In this example we consider 8 point defects in crystals that contain nitrogen. For each of them the density of states near the Fermi level and maximum atomic spin moment were calculated at the r2SCAN level using VASP, and the results are collected in the following table. All structures had been relaxed beforehand, using PBE.

| crystal | crystal structure | defect | DOS within 0.4 eV of the Fermi level (states/eV per atom) | max. spin moment of an atom (μB) |
|---|---|---|---|---|
| TaNbVN3 | P3m1 | 16.7% O | 0.23 | 0.68 |
| NaCrN2 | I-42d | Na vacancy, cell of 31 atoms | 0.25 | 1.20 |
| ScV2BrN2 | P-6m2 | Se-doped, cell of 24 atoms | 0.65 | 1.38 |
| Zr2VN3 | P-3m1 | 25% Ti | 0.52 | 1.49 |
| Li3FeN2 | Ibam | Ag-doped, cell of 24 atoms | 0.33 | 2.42 |
| FeNiN | P4/mmm | Fe-on-Ni antisite, cell of 24 atoms | 0.66 | 2.79 |
| Mn6Ga2CN | P4/mmm | 8.33% Cu | 0.53 | 3.01 |
| Al2Ga2AsN3 | P3m1 | Fe-doped, cell of 32 atoms | 0.15 | 3.43 |

The maximum atomic spin moment does not follow the density of states near the Fermi level in any clear way here. It is useful to divide the table into two groups. For the 3 crystals that contain vanadium, the mean maximum atomic spin moment is 1.18 μB. For the other crystals it is 2.57 μB. Compare Zr2VN3 with 25% Ti with Mn6Ga2CN with 8.33% Cu. With a density of states near the Fermi level of 0.52 states/eV per atom and 0.53 states/eV per atom respectively, they are very close in this respect, whereas the maximum atomic spin moment is 1.49 μB for Zr2VN3 with 25% Ti and 3.01 μB for Mn6Ga2CN with 8.33% Cu. Among these crystals, the maximum atomic spin moment is largest for Fe-doped Al2Ga2AsN3 and smallest for TaNbVN3 with 16.7% O, with values of 3.43 μB and 0.68 μB respectively.